For 7 crystals that contain arsenic, the band gap, density and Young's modulus were computed at the RPBE level with the unnamed code. The table gives the results. The mean atomic mass listed here is derived from the formula rather than calculated.

| crystal | structure | band gap (eV) | density (g/cm³) | Young's modulus (GPa) | mean atomic mass (u) |
|---|---|---|---|---|---|
| LaAs | NiAs type | 0.0 | 5.637 | 80 | 107 |
| LaAs | P6_3/mmc | 0.3 | 4.777 | 35 | 107 |
| LaAs | rock salt | 0.0 | 5.822 | 95 | 107 |
| BAs | zinc blende | 1.3 | 5.019 | 277 | 43 |
| LaAs | zinc blende | 1.6 | 4.375 | 14 | 107 |
| InAs | zinc blende | 0.0 | 5.149 | 61 | 95 |
| AlAs | zinc blende | 1.6 | 3.520 | 98 | 51 |

As the mean atomic mass grows, the Young's modulus tends to fall, though not in every case. Compare LaAs (rock salt) and InAs: the mean atomic mass is 107 u for LaAs (rock salt) and 95 u for InAs, while the Young's modulus is 95 GPa and 61 GPa. Against the tendency, the Young's modulus of LaAs (rock salt) is higher.